Table of band gap and effective electron mass, calculated with WC in GPAW, covering 10 crystals that contain silicon. Geometries: taken from a prior relaxation with PBEsol. The mean atomic mass needs no calculation beyond the formula.

\begin{tabular}{lrrrr}
\hline
crystal & structure & band gap (eV) & mean atomic mass (u) & electron mass (mₑ) \\
\hline
Li4Ti2SiPbO10 & P-4m2 & 1.9 & 28.82 & 1.976 \\
Si2As2O & Cmc2\_1 & 1.0 & 44.40 & 0.379 \\
ZrHfSiO6 & P1 & 4.9 & 43.75 & 0.625 \\
V4Co4Si3Ge & P-43m & 0.6 & 49.70 & 0.361 \\
SiGeSn2O8 & Pmmm & 1.0 & 38.84 & 0.219 \\
V4Co4SiGe3 & P-43m & 0.6 & 57.12 & 0.384 \\
Si2SnO6 & C222 & 3.3 & 30.10 & 1.213 \\
SiGeSn2O8 & Cmmm & 1.4 & 38.84 & 0.227 \\
Si3SnO8 & C2 & 3.6 & 27.58 & 0.781 \\
Li4Ti2SiGeO10 & P-4m2 & 3.5 & 21.34 & 2.149 \\
\hline
\end{tabular}

Although Si2As2O and ZrHfSiO6 are close in mean atomic mass, at 44.40 u and 43.75 u, their band gaps of 1.0 eV and 4.9 eV are well apart. Where the mean atomic mass is higher, the band gap tends to be smaller. Against the trend, ZrHfSiO6 has a band gap of 4.9 eV, larger than the 1.9 eV of Li4Ti2SiPbO10, even though its mean atomic mass of 43.75 u is higher than the 28.82 u of Li4Ti2SiPbO10.

Expect the WC band gaps to be on the small side compared with measured ones.